The unnamed code was used with r2SCAN+D3(BJ) to calculate lattice parameter c, mean nearest-neighbour distance and lattice parameter b. The calculations cover 11 crystals of space group P1 that contain sulfur. The table below gives the results.

```
crystal	c (Å)	mean nearest-neighbour distance (Å)	b (Å)
Zr4Se5S3	6.6137	2.629	6.4454
ZrSeS	7.0728	2.602	6.4555
K4Se3S3	7.4032	2.585	6.3685
Zr4Se3S5	6.5227	2.581	6.4347
Ti3Te4S2	6.9773	2.569	6.2199
AsTeS2	8.7453	2.305	5.9546
ZnGa2CdCu2S6	6.6084	2.290	6.5886
Ge3SnSe2S6	8.0503	2.259	6.2347
GaAg2BSe3S	6.4007	2.176	5.8882
GaAg2BSeS3	6.1490	2.143	5.7500
AlInSO2	6.4222	1.963	5.4684
```

As a rule, the mean nearest-neighbour distance is larger in crystals whose lattice parameter b is larger. ZnGa2CdCu2S6 and K4Se3S3 are an example of an exception. Although the lattice parameter b of ZnGa2CdCu2S6 is larger, at 6.5886 Å against 6.3685 Å, its mean nearest-neighbour distance is smaller, at 2.290 Å against 2.585 Å. A further exception concerns Ge3SnSe2S6 and AsTeS2. Of the two, Ge3SnSe2S6 has the larger lattice parameter b: 6.2347 Å compared with 5.9546 Å. Yet the mean nearest-neighbour distance of Ge3SnSe2S6 is smaller than that of AsTeS2: 2.259 Å compared with 2.305 Å.